**Crystals that contain gold compared by bulk modulus, density and mean nearest-neighbour distance**

The table lists bulk modulus, density and mean nearest-neighbour distance for 11 crystals that contain gold. All values were calculated with EAM in LAMMPS 22 Jul 2025.

\begin{tabular}{lrrr}
\hline
crystal & bulk modulus (GPa) & density (g/cm³) & mean nearest-neighbour distance (Å) \\
\hline
NiAu2Pd2Pt3 (Fmm2) & 216.5 & 17.38 & 2.7201 \\
Ag2Au3Pt5 (P1) & 206.1 & 18.92 & 2.7580 \\
TiAu4Pt4 (Cm) & 189.5 & 18.48 & 2.8068 \\
CoAu (P4/mmm) & 177.3 & 15.15 & 2.6812 \\
AgAu2Pd2Pt (Amm2) & 170.7 & 15.92 & 2.7761 \\
Au7Pd (Cmmm) & 170.6 & 18.47 & 2.8532 \\
Fe3Au5 (P2/m) & 164.8 & 16.09 & 2.7030 \\
Fe2Co3Au3 (Pmmm) & 164.3 & 13.63 & 2.6145 \\
CoCuAu2 (C2/m) & 154.3 & 14.91 & 2.6777 \\
Fe3Ni8Au (Pmmm) & 149.4 & 9.98 & 2.5027 \\
Cu3Au (Cu3Au type) & 104.6 & 12.20 & 2.6517 \\
\hline
\end{tabular}

Density and bulk modulus tend to move together. Where the density is higher, the bulk modulus is mostly higher. TiAu4Pt4 goes against this. Its density is higher than that of NiAu2Pd2Pt3, 18.48 g/cm³ against 17.38 g/cm³. Yet its bulk modulus is lower: 189.5 GPa against 216.5 GPa. Of the crystals listed, 4 contain platinum. On average their bulk modulus is 195.7 GPa, against 155.0 GPa for the rest.